The table lists the minimum direct gap and surface energy of 7 films that contain mercury, as calculated with PBE in the unnamed plane-wave code.

```
crystal              crystal structure    film  minimum direct gap (eV)  surface energy (J/m²)
HgTe(10-10)                     P3_221   5.5 Å                    0.390                    0.3
HgCdSe2(100)                    Pmn2_1  11.0 Å                    0.894                    0.2
Hg5Te2S3(11-20)                    R3m   6.6 Å                    1.006                    0.1
Zn2Hg2TeSe2S(11-20)                R3m   6.4 Å                    1.140                    0.1
Hg3TeS2(11-20)                    P3m1   4.4 Å                    1.240                    0.1
ZnHg4S5(11-20)                     R3m   4.2 Å                    1.411                    0.1
CdHgTeSe(11-20)                   P3m1   4.5 Å                    1.808                    0.1
```

A general tendency is observed for the minimum direct gap to fall as the surface energy rises. With 1.808 eV, the minimum direct gap of CdHgTeSe(11-20) is the largest in the table. That of HgTe(10-10), 0.390 eV, is the smallest.